Here are 12 crystals of space group I4/mmm. The degree of spin polarisation near the Fermi level and density of states near the Fermi level in each row come from PBE calculations run in CP2K 2026.2. All structures were first relaxed with PBEsol. The calculations here then started from them.

| crystal | degree of spin polarisation (%) | DOS within 0.2 eV of the Fermi level (states/eV per atom) |
|---|---|---|
| MnAu2 | 2.21 | 0.3 |
| La2CoO4 | 75.54 | 0.3 |
| La2NiO4 | 72.19 | 0.4 |
| SrFe2Bi2 | 11.78 | 0.5 |
| CaCo2As2 | 22.57 | 0.5 |
| TiAu2 | 43.58 | 0.5 |
| Rb3TiF6 | 99.15 | 0.6 |
| BaMn2P2 | 33.33 | 0.6 |
| SrCo2P2 | 34.25 | 0.7 |
| KFe2As2 | 64.69 | 0.8 |
| Fe4CoNi3 | 47.43 | 0.8 |
| BaMn2Sb2 | 40.47 | 0.8 |

In this table the degree of spin polarisation near the Fermi level and the density of states near the Fermi level show no clear relation. Averaged over the 3 crystals that contain manganese, the degree of spin polarisation near the Fermi level is 25.34 %. Over the remaining ones it is 52.35 %. The degree of spin polarisation near the Fermi level ranges from 2.21 % for MnAu2 up to 99.15 % for Rb3TiF6.